Table of single layers with density of states near the Fermi level and work function

9 single layers, each with its density of states near the Fermi level and work function. The numbers come from my LDA calculations in SIESTA. All structures had been relaxed with PBEsol first.

| crystal | DOS within 0.2 eV of the Fermi level (states/eV per atom) | work function (eV) |
|---|---|---|
| ReMoSe2S2 | 0.45 | 4.767 |
| CoNiO4 | 0.49 | 8.022 |
| FeNiO4 | 0.38 | 7.718 |
| NbMoSe2S2 | 0.68 | 6.052 |
| Ta3SnSe8 | 0.41 | 5.255 |
| Hf2V2Se5S3 | 0.44 | 5.709 |
| Nb2Se3S | 0.81 | 5.974 |
| Ti2Te3S | 0.65 | 5.259 |
| TaMoSe2S2 | 0.60 | 6.030 |

Nb2Se3S has the highest density of states near the Fermi level in the table, 0.81 states/eV per atom. FeNiO4 has the lowest, 0.38 states/eV per atom. The density of states near the Fermi level does not track the work function here, as far as I can see. The 6 crystals that contain sulfur have a mean density of states near the Fermi level of 0.60 states/eV per atom. The others average 0.43 states/eV per atom. Compare Ta3SnSe8 and Ti2Te3S: work function 5.255 eV and 5.259 eV, nearly equal. Density of states near the Fermi level 0.41 states/eV per atom and 0.65 states/eV per atom, clearly apart.